### Computed values: volume per atom and formation energy of crystals of space group Fd-3m

Below are the volume per atom and formation energy of 12 crystals of space group Fd-3m. We calculated them with MACE-MPA-0, using MACE. Mean atomic mass comes from the chemical formula alone. No calculation was needed for it.

```json
[
  {"crystal": "Cd2Bi2O7", "volume per atom (Å³)": 14.5, "formation energy (eV/atom)": -1.0382, "mean atomic mass (u)": 69},
  {"crystal": "Y2Ge2O7", "volume per atom (Å³)": 11.5, "formation energy (eV/atom)": -2.7581, "mean atomic mass (u)": 40},
  {"crystal": "KOs2S6", "volume per atom (Å³)": 23.3, "formation energy (eV/atom)": -0.1559, "mean atomic mass (u)": 68},
  {"crystal": "RuW", "volume per atom (Å³)": 14.9, "formation energy (eV/atom)": 0.1550, "mean atomic mass (u)": 142},
  {"crystal": "LiGa", "volume per atom (Å³)": 15.2, "formation energy (eV/atom)": -0.3314, "mean atomic mass (u)": 38},
  {"crystal": "HfNbC2", "volume per atom (Å³)": 11.9, "formation energy (eV/atom)": -0.8144, "mean atomic mass (u)": 74},
  {"crystal": "Zr2Ag", "volume per atom (Å³)": 21.5, "formation energy (eV/atom)": 0.0333, "mean atomic mass (u)": 97},
  {"crystal": "Co3Se4", "volume per atom (Å³)": 17.5, "formation energy (eV/atom)": -0.2860, "mean atomic mass (u)": 70},
  {"crystal": "Si3P4", "volume per atom (Å³)": 17.3, "formation energy (eV/atom)": -0.0162, "mean atomic mass (u)": 30},
  {"crystal": "RbOs2O6", "volume per atom (Å³)": 14.9, "formation energy (eV/atom)": -1.3685, "mean atomic mass (u)": 62},
  {"crystal": "Lu2Ge2O7", "volume per atom (Å³)": 11.0, "formation energy (eV/atom)": -2.8161, "mean atomic mass (u)": 55},
  {"crystal": "Sn2Bi2O7", "volume per atom (Å³)": 14.0, "formation energy (eV/atom)": -1.6600, "mean atomic mass (u)": 70}
]
```

- Here volume per atom and formation energy mostly rise together. A larger volume per atom usually comes with a higher formation energy.
- Compare Co3Se4 and RuW. Co3Se4 has the larger volume per atom, 17.5 Å³ against 14.9 Å³. But its formation energy, -0.2860 eV/atom, is lower than the 0.1550 eV/atom of RuW.
- The volume per atom ranges from 11.0 Å³ for Lu2Ge2O7 to 23.3 Å³ for KOs2S6.
- Split the table in two. The 5 crystals that contain oxygen have a mean volume per atom of 13.2 Å³. The others have a mean of 17.4 Å³.